# Calculated values of band gap and energy above the bulk for sheets that contain indium

This table collects calculated values of band gap and energy above the bulk for 13 sheets that contain indium. The calculations used PBE+D3(BJ) as implemented in GPAW 26.7.0.

```
crystal                form  band gap (eV)  energy above the bulk (J/m²)
InP            single layer          0.000                          0.83
VInSe4             2 layers          0.000                          0.58
InBiSb4Te9         2 layers          0.235                          0.46
InBi2SbTe3Se3      2 layers          0.430                          0.42
In2Te5             2 layers          0.886                          0.40
YInSe2S            3 layers          0.177                          0.40
InSbSe3        single layer          0.737                          0.39
InAsS4             2 layers          0.000                          0.38
In2Sb2Te3S3    single layer          0.329                          0.37
AlGa2In3Se3S3  single layer          1.329                          0.32
In8Se5S3       single layer          1.748                          0.30
GaIn3S4        single layer          1.895                          0.29
YInTe2Cl2      single layer          1.828                          0.21
```

The energy above the bulk mostly falls as the band gap rises. InBi2SbTe3Se3 and InAsS4 form an exception. The band gap of InBi2SbTe3Se3 (0.430 eV) is larger than that of InAsS4 (0.000 eV). Even so, the energy above the bulk of InBi2SbTe3Se3 (0.42 J/m²) is higher than that of InAsS4 (0.38 J/m²).